For 6 sheets that contain chlorine, the minimum direct gap, ionisation energy and electron affinity given below were calculated with PBEsol using VASP 6.6.1. Each crystal structure had been relaxed with PBE beforehand.

| crystal | minimum direct gap (eV) | ionisation energy (eV) | electron affinity (eV) |
|---|---|---|---|
| ZnCd2Cl6 | 3.9 | 7.93 | 4.031 |
| MgCdCl4 | 4.1 | 7.95 | 3.875 |
| Ca2ZnCl6 | 4.3 | 7.86 | 3.689 |
| MgZnCl4 | 4.5 | 7.95 | 3.517 |
| Mg2ZnCl6 | 4.7 | 7.95 | 3.292 |
| MgBeCl4 | 5.8 | 7.98 | 2.134 |

Sorted by electron affinity, the crystals stand in exactly the reverse order of the one by minimum direct gap. Of all entries, MgBeCl4 has the largest minimum direct gap (5.8 eV) and ZnCd2Cl6 has the smallest (3.9 eV).